### Minimum direct gaps for a set of crystals that contain potassium

For 10 crystals that contain potassium, the minimum direct gaps were calculated with LDA using Quantum ESPRESSO, and the results are collected in the following table. Structural relaxation had already been done with PBE, and the calculations use those structures. The mean atomic mass in the table is not a result of the calculations but follows from the formula.

| crystal | mean atomic mass (u) | minimum direct gap (eV) |
|---|---|---|
| KNa2S3 (Amm2) | 30.2 | 1.46 |
| K8SeS3 (Pm-3m) | 40.7 | 1.98 |
| KScSn2O6 (Amm2) | 41.7 | 1.54 |
| K2SnCl6 (P4/mnc) | 45.5 | 2.44 |
| K5ICl4 (P4/mmm) | 46.4 | 3.44 |
| KScPBr (R3m) | 48.7 | 2.03 |
| KNa2Se3 (Amm2) | 53.7 | 0.85 |
| KLiTe (P4/nmm) | 57.9 | 2.20 |
| K2PtC2 (P-3m1) | 59.5 | 0.88 |
| K2Te (antifluorite) | 68.6 | 1.94 |

Among these crystals, the largest minimum direct gap belongs to K5ICl4 (3.44 eV) and the smallest minimum direct gap to KNa2Se3 (0.85 eV). Judging from these values, minimum direct gap and mean atomic mass are not related in any evident manner.